We calculate the electron affinity and band gap of 11 films with (100) faces that contain oxygen. We use PBEsol and run the calculations in VASP 6.6.1. The table below shows the results.

| crystal | crystal structure | film | electron affinity (eV) | band gap (eV) |
|---|---|---|---|---|
| YAlO3(100) | Pnma | 8.0 Å | 2.8 | 3.50 |
| TiGeO4(100) | Imm2 | 5.6 Å | 4.1 | 3.89 |
| Y3P3S2O10(100) | – | 10 Å, S at the surface | 2.7 | 2.80 |
| TaNO(100) | C2/m | 18.7 Å | 4.7 | 2.16 |
| MgZnCdO3(100) | Imm2 | 10.0 Å | 4.6 | 0.94 |
| CdO(100) | P4_2/mnm | 9.2 Å | 5.3 | 0.35 |
| BeO(100) | P4_2/mnm | 11.5 Å | 1.1 | 5.88 |
| CaLaAlO4(100) | I4mm | 3.7 Å | 1.5 | 3.20 |
| KLaTi2O6(100) | I-42m | 10.9 Å | 3.8 | 2.40 |
| HfO2(100) | rutile | 9.6 Å | 3.6 | 4.18 |
| HfMoO5(100) | Pmn2_1 | 7.7 Å | 5.0 | 2.09 |

The band gap of BeO(100) is 5.88 eV. This is the largest value here. The smallest value belongs to CdO(100), at 0.35 eV. As a rule, a larger band gap comes with a smaller electron affinity. The rule is a tendency, not a law. An exception is TiGeO4(100) against Y3P3S2O10(100): TiGeO4(100) has the larger band gap of the two (3.89 eV against 2.80 eV), yet its electron affinity of 4.1 eV is larger than that of Y3P3S2O10(100) (2.7 eV).